We worked through 18 point defects in crystals that contain hafnium in VASP, computing the change in volume per atom and distance to the site's neighbours of each with PBE, and the results went into the table below.

| crystal | crystal structure | defect | change in volume (%) | mean distance to neighbours (Å) |
|---|---|---|---|---|
| ZrHfSi2O8 | I-4 | In-doped, cell of 24 atoms | 6.26 | 2.033 |
| Sr2HfSnO6 | I4/m | Sb-doped, cell of 40 atoms | 0.89 | 2.126 |
| HfTi3N4 | R-3m | W-doped, cell of 32 atoms | 0.29 | 2.182 |
| Ca3Hf3Al2C2 | P-4m2 | 16.7% W | −2.70 | 2.186 |
| Hf3Ti3O | Cm | 16.7% Zr | 0.42 | 2.283 |
| ZrHfTiN3 | P3m1 | B-doped, cell of 24 atoms | 1.60 | 2.291 |
| ZrHfN2 | P-6m2 | 25% Na | 0.71 | 2.374 |
| Hf3CN2 | P-3m1 | P-doped, cell of 24 atoms | 3.60 | 2.438 |
| ZrHf2CN | R3m | P-doped, cell of 35 atoms | 2.52 | 2.463 |
| ZrHf7C8 | P4/mmm | 6.25% S | 2.36 | 2.471 |
| HfPtSi2 | Pmc2_1 | 25% Au, −1.2% biaxial strain in the (010) plane | 0.76 | 2.619 |
| Hf2Al3Pd | R-3m | Au-doped, cell of 24 atoms | 0.52 | 2.649 |
| HfTiSi4 | Amm2 | 5% Al | 0.42 | 2.685 |
| ZrHfW4 | F-43m | Ta-doped, cell of 24 atoms | 0.49 | 2.729 |
| HfIr3 | Cu3Au type | Cu-doped, cell of 32 atoms | −0.27 | 2.798 |
| HfPd3 | P6_3/mmc | 8.33% Ta | −0.25 | 2.804 |
| Sr3HfTi2O9 | P4/mmm | Ba-doped, cell of 30 atoms | 1.08 | 2.855 |
| HfSnS4 | Imma | I-doped, cell of 24 atoms | 3.84 | 3.049 |

I-doped HfSnS4 stood out with the largest distance to the site's neighbours of the set, 3.049 Å, and In-doped ZrHfSi2O8 with the smallest distance to the site's neighbours, 2.033 Å. Knowing the change in volume per atom of a crystal in this set told us little about its distance to the site's neighbours.